# Calculated band gap, ionisation energy and mean nearest-neighbour distance of films that contain indium

We calculate the band gap, ionisation energy and mean nearest-neighbour distance of 14 films that contain indium with PBE, using the unnamed code, and collect the results in the table below.

| crystal | crystal structure | film | band gap (eV) | ionisation energy (eV) | mean nearest-neighbour distance (Å) |
|---|---|---|---|---|---|
| InN(11-20) | wurtzite | 5.4 Å | 0.38 | 5.184 | 2.1141 |
| Y2ScInN4(100) | I4/mmm | 11.9 Å | 0.34 | 3.459 | 2.2856 |
| AlIn4Sb3As2(11-20) | R3m | 9.0 Å | 0.78 | 4.748 | 2.6930 |
| GaIn3As4(11-20) | R3m | 10.8 Å | 0.64 | 4.872 | 2.5907 |
| CuInS2(11-20) | P6_3/mmc | 9.8 Å | 0.89 | 5.479 | 2.2543 |
| Al3In2Sb5(11-20) | R3m | 6.8 Å | 0.21 | 4.799 | 2.7212 |
| In2SbP(11-20) | P3m1 | 8.9 Å | 0.98 | 4.936 | 2.6288 |
| In5AsP4(11-20) | R3m | 4.2 Å | 1.77 | 5.346 | 2.5259 |
| InP(110) | zinc blende | 8.4 Å | 1.22 | 5.245 | 2.5542 |
| Al2GaIn2P5(11-20) | R3m | 6.0 Å | 0.68 | 5.479 | 2.3962 |
| InAs(110) | zinc blende | 19.6 Å | 0.27 | 4.822 | 2.6665 |
| Ga2InAs3(100) | Imm2 | 10.2 Å | 0.79 | 4.893 | 2.5073 |
| ScInO3(11-20) | R3c | 8.2 Å | 1.98 | 6.546 | 2.0585 |
| In5Sb3P2(110) | – | 12 Å, P at the surface | 0.27 | 4.747 | 2.7219 |

The table shows a tendency for ionisation energy and band gap to rise together. One departure is seen for Al2GaIn2P5(11-20), whose ionisation energy of 5.479 eV is higher than the 4.936 eV of In2SbP(11-20), while its band gap of 0.68 eV is smaller than the 0.98 eV of In2SbP(11-20). With 5.184 eV and 5.245 eV, InN(11-20) and InP(110) hardly differ in ionisation energy. Their band gaps, 0.38 eV and 1.22 eV, differ clearly.